This file holds minimum direct gaps for 8 crystals that contain gallium. The values come from MS2 calculations run in VASP 6.6.1. The structures used here come from an earlier relaxation with PBEsol. Note on mean atomic mass: it is derived from the formula alone.

| crystal | structure | mean atomic mass (u) | minimum direct gap (eV) |
|---|---|---|---|
| ScAlGa2O6 | R3 | 30.74 | 4.39 |
| LaGa2BiO6 | P-3m1 | 58.33 | 2.84 |
| Ga2SbAs | P-4m2 | 84.03 | 0.32 |
| Sr3NbGaO7 | I4mm | 44.79 | 1.23 |
| GaIn3P4 | Amm2 | 67.26 | 1.02 |
| YGa2InO6 | P-3m1 | 43.92 | 2.47 |
| YGaN2 | I4_1/amd | 46.66 | 1.87 |
| ScGaN2 | P-4m2 | 35.67 | 2.86 |

The largest minimum direct gap belongs to ScAlGa2O6 (4.39 eV). The smallest minimum direct gap belongs to Ga2SbAs (0.32 eV). As a rule of thumb, a higher mean atomic mass comes with a smaller minimum direct gap in this table. Some crystals do not follow it. LaGa2BiO6 is an exception. Its mean atomic mass is higher than that of Sr3NbGaO7 (58.33 u against 44.79 u). Yet its minimum direct gap is larger: 2.84 eV against 1.23 eV. 4 crystals in the table contain oxygen. Their mean minimum direct gap is 2.73 eV, against 1.52 eV for the rest.